Results for crystals that contain zinc: band gaps

Below are calculated values for 9 crystals that contain zinc. The table gives the band gaps, computed with rSCAN in GPAW 26.7.0. All structures come from an earlier relaxation with PBE. Unlike the other columns, the mean atomic mass was not calculated. It is taken from the formula.

```
crystal,structure,mean atomic mass (u),band gap (eV)
VZn3,Cu3Au type,61.8,0.000
Zn3Mo,Cu3Au type,73.0,0.000
NbZn3,Cu3Au type,72.3,0.000
ZnSe2,Pa-3,74.4,1.081
ZnO,rock salt,40.7,1.335
ZnIn2S4,spinel,60.5,1.690
ZnSiN2,R-3m,30.4,2.692
Zn2SiGeN4,P2_1,35.9,3.018
CaZnF4,P4/mmm,30.2,4.790
```

In general, a larger band gap goes with a lower mean atomic mass. ZnSe2 and VZn3 break the tendency. With 1.081 eV, ZnSe2 has a larger band gap than VZn3, which has 0.000 eV. Yet the mean atomic mass of ZnSe2, 74.4 u, is higher than that of VZn3, 61.8 u.